Maximum zone-centre phonon frequency without LO shift and transverse speed of sound in crystals of space group Pm that contain silicon

For 8 crystals of space group Pm that contain silicon, the maximum zone-centre phonon frequency without LO shift and transverse speed of sound given below were calculated with MACE-MPA-0, using MACE.

```
crystal      max. phonon at Γ, no LO shift (cm⁻¹)  transverse speed of sound (km/s)
PtIrSiGe                                   367.64                               2.4
CoPd3Si2Ge2                                303.31                               2.6
HfV2NiSi4                                  396.75                               2.6
ZrTi2PtSi4                                 379.82                               2.8
CoPd6PtSi8                                 352.30                               2.8
CoNi5Ir2Si8                                396.54                               3.0
SiGe2SnO8                                  820.61                               4.7
NbSi2GeO8                                  848.63                               5.2
```

Crystals with a higher transverse speed of sound generally have a higher maximum zone-centre phonon frequency without LO shift as well. Although ZrTi2PtSi4 has a higher transverse speed of sound than HfV2NiSi4 (2.8 km/s and 2.6 km/s), its maximum zone-centre phonon frequency without LO shift of 379.82 cm⁻¹ is lower than the 396.75 cm⁻¹ of HfV2NiSi4. NbSi2GeO8 has the highest maximum zone-centre phonon frequency without LO shift in the table, 848.63 cm⁻¹. The lowest value, 303.31 cm⁻¹, belongs to CoPd3Si2Ge2.

Some of the crystals considered exist only on paper, and calculations of this type do not show whether all of them can be produced.